For 7 crystals that contain selenium, we calculated the Poisson's ratio and volume per atom with PET-MAD-S 1.6, using UPET, and the results are collected in the table below. No calculation is needed for the mean atomic mass, which follows from the formula of each crystal.

| crystal | structure | mean atomic mass (u) | Poisson's ratio | volume per atom (Å³) |
|---|---|---|---|---|
| Hg4TeSe3 | Cm | 145.9 | 0.392 | 31.2 |
| ZnCdSe2 | P-4m2 | 83.9 | 0.325 | 25.6 |
| Zn3Cd3Te4Se2 | Pm | 100.1 | 0.316 | 29.6 |
| Cd6TeSeS4 | Cm | 84.1 | 0.296 | 22.0 |
| Pb2SeS | Imma | 131.4 | 0.295 | 28.2 |
| Sn2Pb3Se3S2 | R-3m | 116.0 | 0.291 | 27.6 |
| Sb2Te2Se | P2_1/m | 115.5 | 0.221 | 32.5 |

Among these crystals, Hg4TeSe3 has the highest Poisson's ratio at 0.392, while Sb2Te2Se has the lowest at 0.221. The volume per atom does not follow the Poisson's ratio in any evident way across this set. With an almost equal Poisson's ratio, 0.296 for Cd6TeSeS4 and 0.295 for Pb2SeS, the two crystals still differ clearly in their volume per atom: 22.0 Å³ against 28.2 Å³.